## Table of outward shift of the neighbours and maximum shift of a host atom for point defects in crystals that contain carbon

This table holds 11 point defects in crystals that contain carbon. For each one it gives the outward shift of the neighbours and maximum shift of a host atom, as calculated with r2SCAN in VASP.

| crystal | crystal structure | defect | mean outward shift of neighbours (Å) | max. shift of a host atom (Å) |
|---|---|---|---|---|
| Al3InC3 | P-6m2 | Al vacancy (4-fold site), cell of 27 atoms | 0.84 | 1.12 |
| SiC | P3m1 | Si vacancy (site 1 of 3), cell of 23 atoms | 0.27 | 0.29 |
| HfTi3C2N2 | P4/mmm | Ti vacancy (next to 2 C and 4 N), cell of 31 atoms | 0.12 | 0.13 |
| TaMoC2 | P-6m2 | Ta vacancy, cell of 35 atoms | 0.11 | 0.13 |
| Zr2SnC | P6_3/mmc | C vacancy, cell of 31 atoms | 0.08 | 0.08 |
| YC2 | I4/mmm | Y vacancy, cell of 23 atoms | 0.06 | 0.07 |
| Ta2Mo2CN3 | P3m1 | Mo vacancy (next to 6 N), cell of 31 atoms | 0.02 | 0.16 |
| Hf2CN | R-3m | N-on-C antisite, cell of 28 atoms | 0.02 | 0.02 |
| W2MoC3 | P-6m2 | C vacancy (next to 3 Mo and 3 W), cell of 23 atoms | 0.01 | 0.03 |
| HfTa2NbC4 | Cmmm | Ta-on-Nb antisite, cell of 32 atoms | −0.01 | 0.02 |
| HfTa3C4 | Pm-3m | Ta-on-Hf antisite, cell of 32 atoms | −0.02 | 0.02 |

As a rule, the outward shift of the neighbours is larger where the maximum shift of a host atom is larger. The rule does not always hold. The C vacancy in Zr2SnC and the Mo vacancy in Ta2Mo2CN3 are a counterexample. With 0.16 Å against 0.08 Å, the Mo vacancy in Ta2Mo2CN3 has the larger maximum shift of a host atom. But its outward shift of the neighbours is smaller: 0.02 Å, against 0.08 Å for the C vacancy in Zr2SnC.